# Crystals of space group Imma, lattice parameter b and mean nearest-neighbour distance

For 8 crystals of space group Imma, we calculated the lattice parameter b and mean nearest-neighbour distance with optB88-vdW, using CP2K. The results are collected in the following table. Unlike the other columns, the mean atomic mass is simply worked out from the formula.

| crystal | mean atomic mass (u) | b (Å) | mean nearest-neighbour distance (Å) |
|---|---|---|---|
| LaGa2 | 92.79 | 7.327 | 2.85 |
| WMoO6 | 46.97 | 7.517 | 1.82 |
| LaIn2 | 122.85 | 7.731 | 3.12 |
| WSnSe4 | 103.07 | 8.183 | 2.60 |
| WSnTe4 | 135.49 | 8.840 | 2.81 |
| NbBiTe4 | 135.38 | 8.915 | 2.90 |
| AlGaS3 | 38.58 | 9.632 | 2.32 |
| AlGaSe3 | 66.72 | 10.408 | 2.48 |

Of all crystals here, LaGa2 comes out with the smallest lattice parameter b, 7.327 Å. At the other end is AlGaSe3, with 10.408 Å. Knowing the mean nearest-neighbour distance of a crystal here does not tell you much about its lattice parameter b.